# Calculated density of states near the Fermi level and Fermi velocity of crystals of space group R-3m

The table lists the density of states near the Fermi level and Fermi velocity of 10 crystals of space group R-3m, calculated with revPBE in GPAW 26.7.0. Before these calculations, each structure was relaxed with PBE.

```
crystal  DOS within 0.2 eV of the Fermi level (states/eV per atom)  mean Fermi velocity (×10⁵ m/s)
TaNbC2                                                        0.35                             7.3
TaWC2                                                         0.39                             7.3
TaVC2                                                         0.42                             4.8
TaMoC2                                                        0.45                             5.6
Hg2SeS                                                        0.47                             4.9
MgSiSb2                                                       0.55                             7.0
CoNiO2                                                        0.65                             1.3
NbCu                                                          0.90                             5.2
NbMn                                                          0.98                             4.5
NbCr                                                          1.13                             4.3
```

The mean Fermi velocity is 6.2 ×10⁵ m/s among the 4 crystals that contain tantalum and 4.5 ×10⁵ m/s among the others. A higher density of states near the Fermi level mostly goes with a lower Fermi velocity in this table. MgSiSb2 has a higher density of states near the Fermi level than TaVC2 (0.55 states/eV per atom against 0.42 states/eV per atom). Its Fermi velocity is nevertheless higher: 7.0 ×10⁵ m/s against 4.8 ×10⁵ m/s. NbMn and CoNiO2 also go against the tendency. The density of states near the Fermi level of NbMn is higher (0.98 states/eV per atom vs. 0.65 states/eV per atom), but its Fermi velocity (4.5 ×10⁵ m/s) is higher than that of CoNiO2 (1.3 ×10⁵ m/s).